# Lattice parameter a and elastic constant C11 of crystals of space group I-42d that contain phosphorus

We calculated the lattice parameter a and elastic constant C11 of 8 crystals of space group I-42d that contain phosphorus with PBEsol, using VASP 6.6.1. The table collects the results. The mean atomic mass is read off the formula. It is not an output of the calculations.

```
crystal  a (Å)  mean atomic mass (u)  C11 (GPa)
CuPN2     4.42                 30.63      312.9
NaPN2     4.97                 20.49      291.8
LiPN2     4.53                 16.48      266.5
GaAlP2    5.46                 39.66      130.9
ZnGeP2    5.43                 49.99      130.2
CdGeP2    5.72                 61.75      109.4
Ga2SbP    5.78                 73.05      105.5
CdSnP2    5.89                 73.27       91.3
```

The elastic constant C11 ranges from 91.3 GPa for CdSnP2 up to 312.9 GPa for CuPN2. Crystals with a larger lattice parameter a mostly have a lower elastic constant C11. Compare NaPN2 and LiPN2. The lattice parameter a of NaPN2 is larger, 4.97 Å against 4.53 Å, but its elastic constant C11 is higher: 291.8 GPa against 266.5 GPa. Split the table: 3 crystals contain nitrogen. Their mean elastic constant C11 is 290.4 GPa, against 113.5 GPa for the rest.